# Crystals with the half-Heusler structure: lattice parameter a, band gap and density

This table gives the lattice parameter a, band gap and density of 15 crystals with the half-Heusler structure. The figures were calculated, using WC within SIESTA. The mean atomic mass is simply read off from the formula of each crystal, not obtained from the calculations.

```
crystal  a (Å)  band gap (eV)  density (g/cm³)  mean atomic mass (u)
TiNF     4.886          1.556              4.6                    27
TiCoSb   5.847          1.117              7.6                    76
LuAuSn   6.569          0.000             11.5                   164
TiRuTe   6.115          0.757              8.0                    92
VFeSb    5.754          0.325              8.0                    76
LiZnP    5.708          1.243              3.7                    34
NbFeSb   5.920          0.508              8.7                    90
TaFeSb   5.913          0.842             11.5                   120
NaAgO    5.604          0.000              5.5                    49
AlGaAu   6.068          0.000              8.7                    98
ZrNF     5.171          3.138              6.0                    41
NiPtSi   5.498          0.000             11.3                    94
SnNF     5.283          0.000              6.8                    51
MgAuSn   6.455          0.000              8.4                   113
TiCoBi   5.969          0.983              9.9                   105
```

- The largest lattice parameter a in the table belongs to LuAuSn, at 6.569 Å, and the smallest to TiNF, at 4.886 Å.
- The mean atomic mass and the lattice parameter a tend to rise together: a higher mean atomic mass mostly goes with a larger lattice parameter a.
- Compare TaFeSb with TiRuTe. The mean atomic mass is 120 u for TaFeSb and 92 u for TiRuTe, so TaFeSb has the higher mean atomic mass, but its lattice parameter a is smaller: 5.913 Å against 6.115 Å.
- Consider VFeSb 5.754 Å, NbFeSb 5.920 Å, TaFeSb 5.913 Å. A single element moves down its group here, yet the lattice parameter a follows no steady trend.
- If we separate out the 3 crystals that contain fluorine, their mean lattice parameter a comes to 5.113 Å, compared with 5.952 Å for the rest.